Calculated density, minimum direct gap and mean nearest-neighbour distance of crystals that contain chlorine

Here are the density, minimum direct gap and mean nearest-neighbour distance I calculated for 15 crystals that contain chlorine, using r2SCAN+rVV10 as implemented in the unnamed code.

| crystal | density (g/cm³) | minimum direct gap (eV) | mean nearest-neighbour distance (Å) |
|---|---|---|---|
| H5C9SClO (P-1) | 1.773 | 1.42 | 1.2670 |
| TeH5C9ClO (P-1) | 2.402 | 1.03 | 1.2879 |
| HCCl2 (P2_1/c) | 2.058 | 5.59 | 1.4340 |
| Al2PBrCl2 (P2/m) | 2.477 | 2.26 | 2.2532 |
| NaLi2Sc3N3Cl3 (Cm) | 3.007 | 3.93 | 2.2876 |
| Sc2CCl2 (P-3m1) | 3.183 | 1.41 | 2.4306 |
| SrBiClO2 (Cmcm) | 6.184 | 4.00 | 2.4534 |
| Sc2PBrCl2 (P2/m) | 2.616 | 1.84 | 2.4813 |
| BaBiClO2 (Cmcm) | 6.387 | 3.72 | 2.4967 |
| K2PtCl4 (P4/mmm) | 3.523 | 2.12 | 2.5629 |
| K2PdCl4 (P4/mmm) | 2.760 | 1.74 | 2.5654 |
| Th2BrN2Cl (P2_1/m) | 8.349 | 3.03 | 2.6355 |
| ZnPb2Cl6 (I4/mmm) | 5.436 | 3.53 | 2.6434 |
| Sr5Br8Cl2 (P4/n) | 4.198 | 5.20 | 3.0520 |
| Tl2ICl (Amm2) | 6.865 | 2.17 | 3.1089 |

No crystal in the table has a mean nearest-neighbour distance above that of Tl2ICl, which is 3.1089 Å, or below that of H5C9SClO, which is 1.2670 Å. The density follows the mean nearest-neighbour distance fairly well, in the sense that crystals whose mean nearest-neighbour distance is larger mostly have a higher density too. Not every pair fits, though. K2PdCl4 has a mean nearest-neighbour distance of 2.5654 Å and SrBiClO2 one of 2.4534 Å, so K2PdCl4 is the one with the larger mean nearest-neighbour distance, and still its density of 2.760 g/cm³ is lower than the 6.184 g/cm³ of SrBiClO2. Sr5Br8Cl2 is likewise out of line when set next to BaBiClO2. It has the larger mean nearest-neighbour distance of the two (3.0520 Å, against 2.4967 Å for BaBiClO2), while its density of 4.198 g/cm³ is lower than the 6.387 g/cm³ found for BaBiClO2.